This memo reports distance to the site's neighbours, gap between filled and empty levels and substitution energy for 9 chromium-doped crystals. All values come from r2SCAN calculations in the unnamed plane-wave code.

| crystal | crystal structure | defect | mean distance to neighbours (Å) | gap between filled and empty levels (eV) | substitution energy (eV) |
|---|---|---|---|---|---|
| CoCu2SnS4 | I-42m | Cr-doped, cell of 32 atoms | 2.3674 | 0.00 | 0.0 |
| ZnS | wurtzite | Cr-doped, cell of 36 atoms | 2.3874 | 0.00 | 1.2 |
| CuSbS2 | Pnma | Cr-doped, cell of 32 atoms | 2.4026 | 0.29 | 0.2 |
| PbSe | rock salt | Cr-doped, cell of 54 atoms | 2.7995 | 0.00 | 0.9 |
| NiMoO4 | P2/c | Cr-doped, cell of 24 atoms | 1.9808 | 0.00 | −2.2 |
| Mo3Te4 | R-3 | Cr-doped, cell of 28 atoms | 2.6810 | 0.03 | 0.7 |
| WMoTe4 | – | Cr-doped, sheet, cell of 36 atoms | 2.6446 | 0.88 | 0.4 |
| Cu2ZnSnS4 | I-42m | Cr-doped, cell of 40 atoms | 2.3801 | 0.16 | 0.7 |
| BiFeO3 | R3c | Cr-doped, cell of 40 atoms | 2.0956 | 1.75 | −1.3 |

Cr-doped ZnS tops the table in substitution energy with 1.2 eV. Cr-doped NiMoO4 sits at the bottom with −2.2 eV. A higher substitution energy usually goes with a larger distance to the site's neighbours in this set. Compare Cr-doped ZnS and Cr-doped Mo3Te4. The substitution energy of Cr-doped ZnS is higher, 1.2 eV against 0.7 eV, yet its distance to the site's neighbours of 2.3874 Å is smaller than the 2.6810 Å of Cr-doped Mo3Te4. The energies listed are for neutral defects, with the pure elements as the source and sink of atoms.